## Crystals that contain nitrogen: mean nearest-neighbour distance and maximum zone-centre phonon frequency without LO shift

For 7 crystals that contain nitrogen I calculated the mean nearest-neighbour distance and maximum zone-centre phonon frequency without LO shift with RPBE, running the calculations in GPAW. The table lists the results. The column with the mean atomic mass comes from the formulas, not from the calculations.

| crystal | structure | mean atomic mass (u) | mean nearest-neighbour distance (Å) | max. phonon at Γ, no LO shift (cm⁻¹) |
|---|---|---|---|---|
| InN | wurtzite | 64.41 | 2.197 | 529.52 |
| YInN2 | P3m1 | 57.94 | 2.224 | 508.65 |
| GaN | wurtzite | 41.87 | 2.003 | 661.77 |
| InN | rock salt | 64.41 | 2.366 | 236.50 |
| InN | zinc blende | 64.41 | 2.200 | 423.31 |
| Al2PN | P3m1 | 24.74 | 2.054 | 619.99 |
| ScN | rock salt | 29.48 | 2.269 | 280.32 |

The maximum zone-centre phonon frequency without LO shift ranges from 236.50 cm⁻¹ for InN (rock salt) up to 661.77 cm⁻¹ for GaN. Most crystals with a larger mean nearest-neighbour distance come out with a lower maximum zone-centre phonon frequency without LO shift. Against this tendency, the maximum zone-centre phonon frequency without LO shift of YInN2 (508.65 cm⁻¹) is higher than that of InN (zinc blende) (423.31 cm⁻¹), although YInN2 has a larger mean nearest-neighbour distance (2.224 Å against 2.200 Å).